### Crystals of space group P31m that contain tin: bulk modulus, shear modulus and lattice parameter c

This brief covers 7 crystals of space group P31m that contain tin. The bulk modulus, shear modulus and lattice parameter c in the table come from my PET-OMat-S calculations in UPET 0.3.1.

| crystal | bulk modulus (GPa) | shear modulus (GPa) | c (Å) |
|---|---|---|---|
| Si5SnC6 | 192 | 159 | 5.1980 |
| Si5Sn | 75 | 48 | 6.5714 |
| Si6Ge5Sn | 68 | 48 | 6.5855 |
| Si8GeSn3 | 64 | 41 | 6.7259 |
| Si5Ge4Sn3 | 58 | 39 | 6.8124 |
| Si6GeSn5 | 55 | 37 | 6.9405 |
| SiGe6Sn5 | 49 | 33 | 7.0729 |

Si5SnC6 has the highest bulk modulus here (192 GPa), while SiGe6Sn5 has the lowest (49 GPa). The order by lattice parameter c is the exact reverse of the order by bulk modulus for every crystal in the table.